Calculated mean nearest-neighbour distance and density of states near the Fermi level of crystals of space group I4/mmm

This entry collects the mean nearest-neighbour distance and density of states near the Fermi level of 6 crystals of space group I4/mmm. The values are results of r2SCAN calculations performed with GPAW.

| crystal | mean nearest-neighbour distance (Å) | DOS within 0.2 eV of the Fermi level (states/eV per atom) |
|---|---|---|
| SrPd2As2 | 2.714 | 0.381 |
| Ca2HgH6 | 2.084 | 0.054 |
| CaPd2As2 | 2.650 | 0.366 |
| Au | 2.881 | 0.268 |
| HgPb2H6 | 2.101 | 0.152 |
| BaPd2As2 | 2.758 | 0.432 |

The density of states near the Fermi level generally increases with the mean nearest-neighbour distance. Where the mean nearest-neighbour distance is larger, the density of states near the Fermi level is for the most part higher too. The tendency does not hold for Au and SrPd2As2. With a mean nearest-neighbour distance of 2.881 Å, Au lies above SrPd2As2 at 2.714 Å, yet the density of states near the Fermi level of Au is lower, with 0.268 states/eV per atom against 0.381 states/eV per atom. Averaged over the 3 crystals that contain palladium, the density of states near the Fermi level amounts to 0.393 states/eV per atom. For the others, the average is 0.158 states/eV per atom.